### Calculated surface energy and mean nearest-neighbour distance of films with (10-10) faces

Below are 7 films with (10-10) faces with their surface energy and mean nearest-neighbour distance, each calculated with PET-OMAD-S using UPET.

<table>
<tr><th>crystal</th><th>crystal structure</th><th>film</th><th>surface energy (J/m²)</th><th>mean nearest-neighbour distance (Å)</th></tr>
<tr><td>AuPd(10-10)</td><td>R-3m</td><td>5.7 Å</td><td>1.5</td><td>2.722</td></tr>
<tr><td>TiNbC2(10-10)</td><td>R-3m</td><td>4.5 Å</td><td>4.1</td><td>2.041</td></tr>
<tr><td>ScRuGe(10-10)</td><td>P-62m</td><td>5.9 Å</td><td>2.1</td><td>2.545</td></tr>
<tr><td>Pt2Si(10-10)</td><td>P-62m</td><td>16.9 Å</td><td>1.8</td><td>2.411</td></tr>
<tr><td>HfGaRh(10-10)</td><td>P-62m</td><td>6.3 Å</td><td>2.0</td><td>2.591</td></tr>
<tr><td>IrRu(10-10)</td><td>P-3m1</td><td>7.0 Å</td><td>2.9</td><td>2.596</td></tr>
<tr><td>Mo2C(10-10)</td><td>P-31m</td><td>9.0 Å</td><td>3.3</td><td>2.058</td></tr>
</table>

On the whole, a higher surface energy goes with a smaller mean nearest-neighbour distance, but not in every case. One exception is IrRu(10-10), with a surface energy of 2.9 J/m² and a mean nearest-neighbour distance of 2.596 Å, compared with Pt2Si(10-10), with a surface energy of 1.8 J/m² and a mean nearest-neighbour distance of 2.411 Å. Its surface energy is higher, but its mean nearest-neighbour distance is larger. The mean nearest-neighbour distance is largest for AuPd(10-10), with 2.722 Å, and smallest for TiNbC2(10-10), with 2.041 Å.